I calculated the volume per atom, band gap and density of 9 crystals of space group Immm with SCAN+rVV10, using VASP 6.6.1, and collected the results in the following table.

```
crystal  volume per atom (Å³)  band gap (eV)  density (g/cm³)
MgPb2S3                  23.3           0.81             6.34
MgSn2S3                  22.3           0.18             4.44
MgCd2S3                  19.3           1.09             4.96
PdRh2                    13.8           0.00            12.48
HfPb3O8                  13.5           0.34             9.50
Rh2Ir                    13.5           0.00            16.36
Rh2Ru                    13.4           0.00            12.67
Hf3PbO8                  12.7           1.84             9.52
NiRh2                    12.5           0.00            11.73
```

The highest density in the table was found for Rh2Ir, at 16.36 g/cm³, while the lowest density was that of MgSn2S3, at 4.44 g/cm³. Crystals with a larger band gap tended to have a lower density. Hf3PbO8 and MgSn2S3 went against this. With 1.84 eV, Hf3PbO8 had a larger band gap than MgSn2S3, which had 0.18 eV. Even so, the density of Hf3PbO8, 9.52 g/cm³, was higher than that of MgSn2S3, 4.44 g/cm³. Averaged over the 3 crystals that contain sulfur, the density was 5.25 g/cm³. For the other crystals it was 12.04 g/cm³.